## Band gaps for a set of crystals of space group R-3

The table below lists the calculated band gaps of 9 crystals of space group R-3, obtained with LDA in FLEUR MaX-R8.1. Before these calculations, all structures were relaxed with a different method, PBEsol. Mean atomic masses need no calculation of this kind, since they follow from the formula.

| crystal | band gap (eV) | mean atomic mass (u) |
|---|---|---|
| Hf3CN | 0.0 | 112.3 |
| Zr3Hf3C2N2 | 0.0 | 86.1 |
| Zr3CN | 0.0 | 59.9 |
| LuGaO3 | 3.7 | 58.5 |
| La2TiZnO6 | 3.0 | 48.7 |
| NiPtF6 | 0.7 | 46.0 |
| LiAuF6 | 2.1 | 39.7 |
| MgSnO3 | 2.7 | 38.2 |
| Li8HfO6 | 5.3 | 22.0 |

The 4 crystals that contain oxygen have a mean band gap of 3.7 eV. The others average 0.6 eV. Band gap and mean atomic mass tend to move in opposite directions here, a larger band gap mostly coming with a lower mean atomic mass. LuGaO3 runs against this trend. Its band gap is larger than that of LiAuF6 (3.7 eV against 2.1 eV), yet its mean atomic mass is higher (58.5 u against 39.7 u).